**Calculated values: surface energy and mean nearest-neighbour distance of films that contain tin**

All values in the table were calculated with MACE-MPA-0 in MACE and give the surface energy and mean nearest-neighbour distance of 12 films that contain tin.

```
crystal,crystal structure,film,surface energy (J/m²),mean nearest-neighbour distance (Å)
InAu2SnSb2(11-20),R3m,4.8 Å,0.336,2.81
GeSnO4(100),Pmn2_1,6.1 Å,1.137,1.86
SnAs(110),rock salt,8.1 Å,0.356,2.76
Ag3Sn(100),Pmmn,4.9 Å,0.554,2.98
NiCuAgSn(110),F-43m,6.7 Å,0.840,2.66
CuPtSn2(010),Pnnm,14.3 Å,0.717,2.66
Cs2SnI6(111),Fm-3m,7.0 Å,0.035,3.19
ZnSnSb2(110),I-42d,8.9 Å,0.372,2.70
ZnSnO3(100),C2/m,6.3 Å,0.640,1.98
CoSn(10-10),P6/mmm,12.1 Å,1.241,2.54
Si2Ge2SnC(100),Imm2,7.2 Å,0.786,2.18
Cu3Sn(0001),P6_3/mmc,6.4 Å,0.822,2.65
```

Of all entries, Cs2SnI6(111) has the largest mean nearest-neighbour distance and GeSnO4(100) the smallest mean nearest-neighbour distance, with 3.19 Å and 1.86 Å. A higher surface energy mostly goes with a smaller mean nearest-neighbour distance. Compared with ZnSnO3(100), NiCuAgSn(110) has the higher surface energy (0.840 J/m² against 0.640 J/m²), yet its mean nearest-neighbour distance is larger, at 2.66 Å against 1.98 Å. Likewise, Ag3Sn(100) has a higher surface energy than SnAs(110) (0.554 J/m² vs. 0.356 J/m²) but a larger mean nearest-neighbour distance (2.98 Å vs. 2.76 Å).